I calculated the density of states near the Fermi level, mean nearest-neighbour distance and density of 12 crystals that contain germanium with PBE in CP2K 2026.2, and the results are in the table below. The mean atomic mass is given by the formula alone, so it is not a calculated result.

```
crystal     structure  DOS within 0.2 eV of the Fermi level (states/eV per atom)  mean nearest-neighbour distance (Å)  density (g/cm³)  mean atomic mass (u)
Re6SiGeC2      P4/mmm                                                       0.96                                2.192            15.42                124.20
PdIrGe         P4/nmm                                                       0.70                                2.457            12.75                123.76
TaGe            I-4m2                                                       0.58                                2.609            11.57                126.79
TiWGe2           P4mm                                                       0.52                                2.694             9.81                 94.24
HfNbGe2        P4/mmm                                                       0.62                                2.679             8.99                104.16
ZrHfSiGe         Pmm2                                                       0.40                                2.736             8.22                 92.61
NiGe             Pmmn                                                       0.34                                2.385             8.03                 65.66
PtGe3Se2S2       Imm2                                                       0.29                                2.574             6.56                 79.38
ZrTiSiGe           Pm                                                       0.29                                2.608             5.81                 59.95
Si3Ge3PbC         R3m                                                       0.23                                2.216             5.22                 65.17
Si2GeSn2          R3m                                                       0.20                                2.560             4.47                 73.24
Si3GeC2         I-4m2                                                       0.19                                2.005             3.73                 30.15
```

Looking down the columns, the crystals with the higher density of states near the Fermi level usually also have the higher density. HfNbGe2 and TaGe go against this. The density of states near the Fermi level of HfNbGe2 is higher (0.62 states/eV per atom against 0.58 states/eV per atom), but its density is lower than that of TaGe (8.99 g/cm³ against 11.57 g/cm³). The density of states near the Fermi level ranges from 0.19 states/eV per atom for Si3GeC2 to 0.96 states/eV per atom for Re6SiGeC2.